**Calculated entropy at 298 K, Debye temperature, Grüneisen parameter and elastic constant C11 of crystals that contain potassium**

For each of 16 crystals that contain potassium, the table gives the entropy at 298 K, Debye temperature, Grüneisen parameter and elastic constant C11 as calculated with PET-OMAD-S in UPET.

```
crystal         structure  entropy at 298 K (J/(K·mol of atoms))  elastic Debye temperature (K)  Grüneisen parameter at 300 K  C11 (GPa)
K4ZnAs2              R-3m                                   46.1                         161.75                           1.2         27
K4CdP2               R-3m                                   43.2                         189.75                           1.4         29
K4ZnAsP               R3m                                   43.9                         184.35                           1.3         29
KInTe2             I4/mcm                                   47.7                         148.78                           0.9         30
K4ZnP2               R-3m                                   41.6                         208.78                           1.2         31
KCl             rock salt                                   42.1                         232.89                           1.6         41
KLiSe              P4/nmm                                   34.6                         263.91                           1.4         49
KCdSb              P4/nmm                                   47.2                         170.66                           1.5         49
KYTe2                R-3m                                   44.3                         199.42                           1.4         56
KMgH3    cubic perovskite                                   14.9                         599.39                           0.9         72
KYSe2                R-3m                                   39.1                         261.29                           1.4         76
KHgAs            P6_3/mmc                                   48.3                         183.42                           1.5         89
KCuTe            P6_3/mmc                                   43.7                         225.20                           1.4         90
KYS2                 R-3m                                   32.1                         339.73                           1.4         92
KMgF3    cubic perovskite                                   25.1                         540.65                           1.4        137
KTaO3    cubic perovskite                                   22.2                         584.63                           1.5        429
```

Crystals with a higher elastic constant C11 tend to have a higher Debye temperature. The trend does not hold for KHgAs relative to KCl: elastic constant C11 89 GPa against 41 GPa, Debye temperature 183.42 K against 232.89 K. The crystal with the higher elastic constant C11 thus has the lower Debye temperature. A further exception is KCdSb. Its elastic constant C11 of 49 GPa is higher than the 29 GPa of K4CdP2, yet its Debye temperature of 170.66 K is lower than the 189.75 K of K4CdP2. In the series KYS2 92 GPa, KYSe2 76 GPa, KYTe2 56 GPa, only one element changes, descending its group, and the elastic constant C11 falls at every step.